We calculate exciton binding energy, refractive index at 589 nm with excitons and energy of the first bright exciton for 9 crystals that contain niobium with HSE06+BSE, using VASP, and list them below. All structures were relaxed with HSE06 before these calculations.

\begin{tabular}{lrrr}
\hline
crystal & binding energy of the lowest direct exciton (eV) & refractive index at 589 nm, with excitons & first bright exciton (eV) \\
\hline
KNbO3 (P4mm) & 0.5 & 2.39 & 3.402 \\
LiNbO3 (R3c) & 0.7 & 2.36 & 4.624 \\
NbBiO4 (I4\_1/a) & 0.3 & 2.61 & 4.014 \\
SrNbNO2 (P4mm) & 0.4 & 2.29 & 3.095 \\
NbAlO4 (C2/m) & 1.1 & 2.07 & 4.533 \\
Ca3Nb2O8 (C2/m) & 1.2 & 1.97 & 4.927 \\
TaNbO5 (Cm) & 0.7 & 2.14 & 3.813 \\
LiNb2AgO6 (R3) & 0.5 & 2.36 & 3.409 \\
LiTaNbAgO6 (R3) & 0.5 & 2.36 & 3.426 \\
\hline
\end{tabular}

Across the table, exciton binding energies and refractive indices at 589 nm with excitons mostly move in opposite directions. Compare KNbO3 with SrNbNO2: the exciton binding energy of KNbO3 is larger at 0.5 eV (against 0.4 eV), but its refractive index at 589 nm with excitons of 2.39 is higher than the 2.29 of SrNbNO2. Of all entries, NbBiO4 has the highest refractive index at 589 nm with excitons, 2.61, and Ca3Nb2O8 the lowest, 1.97.